### Crystals of space group P2/m that contain selenium: calculated lattice parameter a and effective electron mass

This table gathers calculated values of lattice parameter a and effective electron mass for 7 crystals of space group P2/m that contain selenium. The calculations used r2SCAN+D3(BJ) and were run in the unnamed code.

| crystal | a (Å) | electron mass (mₑ) |
|---|---|---|
| HfPtSe4 | 6.067 | 0.338 |
| Al4Se3S3 | 6.174 | 0.315 |
| In4Se3S3 | 6.707 | 0.268 |
| Sb4Se3S3 | 6.822 | 0.193 |
| BiSbSe2S | 7.005 | 0.146 |
| Bi4Te4SeS | 7.410 | 0.110 |
| As4Te4SeS | 6.792 | 0.105 |

Among these crystals, Bi4Te4SeS has the largest lattice parameter a (7.410 Å) and HfPtSe4 the smallest (6.067 Å). As a general tendency, the effective electron mass is smaller in crystals whose lattice parameter a is larger. For BiSbSe2S and As4Te4SeS the pattern is reversed: BiSbSe2S leads in lattice parameter a (7.005 Å against 6.792 Å), yet its effective electron mass is larger (0.146 mₑ against 0.105 mₑ).